### Density of states near the Fermi level, net spin moment per atom and mean nearest-neighbour distance in films that contain platinum, calculated values

This entry gives density of states near the Fermi level, net spin moment per atom and mean nearest-neighbour distance for 15 films that contain platinum. The values come from PBE calculations in Quantum ESPRESSO.

| crystal | crystal structure | film | DOS within 0.2 eV of the Fermi level (states/eV per atom) | net moment per atom (μB) | mean nearest-neighbour distance (Å) |
|---|---|---|---|---|---|
| CoNiPt(010) | Imm2 | 7.3 Å | 1.397 | 1.03 | 2.5064 |
| Fe2Co2NiPt(110) | P4/mmm | 6.1 Å | 0.919 | 1.80 | 2.4303 |
| CoNi3PtRu(100) | – | 13 Å, Ru at the surface | 1.367 | 0.86 | 2.5132 |
| Fe3CoPt(0001) | – | 8 Å, Pt at the surface | 0.855 | 2.12 | 2.4450 |
| NiPt3(111) | Cu3Au type | 9.0 Å | 1.705 | 0.33 | 2.7033 |
| MnPtSb(110) | half-Heusler | 4.4 Å | 0.735 | 1.39 | 2.5683 |
| MnFeCoPt(110) | P4mm | 6.1 Å | 0.636 | 2.25 | 2.4892 |
| Fe2NiPt(110) | Pmmm | 4.3 Å | 1.105 | 1.85 | 2.4633 |
| Ni3Pt(001) | C2/c | 7.3 Å | 1.721 | 0.64 | 2.4823 |
| FePt2Mo(100) | – | 9 Å, Fe at the surface | 1.028 | 0.75 | 2.6633 |
| AlCoNi3Pt(100) | – | 13 Å, Al at the surface | 1.135 | 0.58 | 2.5003 |
| Ni3PdPt(100) | – | 8 Å, Pd at the surface | 1.639 | 0.61 | 2.5448 |
| Ni3Pt2(100) | – | 8 Å, Pt at the surface | 1.659 | 0.62 | 2.5557 |
| Ni2Pt(010) | P2_1/m | 5.3 Å | 1.942 | 0.66 | 2.4595 |
| CoNi3PdPt(100) | – | 13 Å, Pd at the surface | 1.389 | 0.79 | 2.5186 |

The density of states near the Fermi level mostly runs against the net spin moment per atom. A larger net spin moment per atom tends to mean a lower density of states near the Fermi level. Compare Ni2Pt(010) with AlCoNi3Pt(100). Ni2Pt(010) has the larger net spin moment per atom (0.66 μB against 0.58 μB), but its density of states near the Fermi level is higher (1.942 states/eV per atom against 1.135 states/eV per atom). Net spin moment per atom ranges from 0.33 μB for NiPt3(111) to 2.25 μB for MnFeCoPt(110). The mean net spin moment per atom is 1.75 μB over the 5 crystals that contain iron. Over the others it is 0.75 μB.